**Refractive index, minimum direct gap, static permittivity and formation energy computed for crystals of four elements**

Below you will find 13 crystals of four elements, each with its refractive index, minimum direct gap, static permittivity and formation energy as calculated in VASP with PBE.

| crystal | structure | long-wavelength refractive index | minimum direct gap (eV) | static relative permittivity | formation energy (eV/atom) |
|---|---|---|---|---|---|
| CaSnB2O6 | R-3 | 1.815 | 4.0 | 9 | −2.43 |
| ScInSi2O7 | C2 | 1.878 | 3.5 | 10 | −2.71 |
| Al2GaB2N5 | R3m | 2.247 | 3.4 | 11 | −0.79 |
| AlGaB2N4 | Pm | 2.280 | 4.0 | 11 | −0.67 |
| La2TiPbO6 | R-3 | 2.483 | 2.2 | 114 | −2.82 |
| K2TaNbO6 | R3m | 2.299 | 2.3 | 49 | −2.62 |
| Ti2SnPbO6 | P4mm | 2.493 | 2.2 | 34 | −2.33 |
| Sc2AlInN4 | P2/m | 2.919 | 1.5 | 63 | −1.06 |
| Ba3Zr2TiO9 | P-3m1 | 2.315 | 2.7 | 158 | −3.25 |
| LiMg6GaO8 | P4/mmm | 1.853 | 2.9 | 16 | −2.51 |
| Li2ZrTeO6 | R3 | 2.088 | 3.2 | 23 | −2.13 |
| ZrHfCd2O6 | R3 | 2.210 | 2.6 | 23 | −2.47 |
| MgCdC2O6 | R-3 | 1.751 | 4.3 | 8 | −1.73 |

Of the crystals in the table, Sc2AlInN4 has the highest refractive index (2.919) and MgCdC2O6 the lowest refractive index (1.751). As a rough guide, the crystals whose refractive index is higher are mostly also the ones whose static permittivity is higher. Compare AlGaB2N4 with Li2ZrTeO6: the refractive index is 2.280 for AlGaB2N4 and 2.088 for Li2ZrTeO6, so AlGaB2N4 has the higher refractive index. Even so, its static permittivity of 11 is lower than the 23 of Li2ZrTeO6. The 3 crystals that contain aluminium have a mean refractive index of 2.482, the others one of 2.119.